**Calculated formation energy, volume per atom, band gap on the k-point mesh and maximum atomic spin moment for crystals of space group I4/mcm that contain oxygen**

None of the numbers in this table were measured. They are the formation energy, volume per atom, band gap on the k-point mesh and maximum atomic spin moment of 9 crystals of space group I4/mcm that contain oxygen, computed with PBE+U in VASP. Zero stands for any gap under 0.1 eV.

| crystal | formation energy (eV/atom) | volume per atom (Å³) | gap on the k-point mesh (eV) | max. spin moment of an atom (μB) |
|---|---|---|---|---|
| EuTiO3 | -3.536 | 12.19 | 0.2 | 6.7 |
| EuLu2ZnO5 | -3.272 | 12.74 | 1.7 | 6.7 |
| BaNi2B2O6 | -2.303 | 14.12 | 2.8 | 1.8 |
| BaY2MnO5 | -3.254 | 14.27 | 2.8 | 4.4 |
| BaCo2B2O6 | -2.383 | 14.41 | 2.1 | 2.7 |
| SrLa2NiO5 | -3.013 | 15.08 | 3.1 | 1.7 |
| Sr3CrO4F | -2.993 | 15.26 | 2.0 | 2.8 |
| Sr3MnO5 | -2.684 | 15.31 | 1.2 | 2.9 |
| BaSr2CrO5 | -2.836 | 16.02 | 1.5 | 1.9 |

The maximum atomic spin moment and the formation energy are broadly linked in an inverse way, in that crystals with a larger maximum atomic spin moment mostly show a lower formation energy. Compare BaCo2B2O6 and SrLa2NiO5: the maximum atomic spin moment is larger for BaCo2B2O6 (2.7 μB, against 1.7 μB), while the formation energy is higher (-2.383 eV/atom, against -3.013 eV/atom). On average, the formation energy is -2.694 eV/atom for the 4 crystals that contain barium and -3.100 eV/atom for the remaining ones.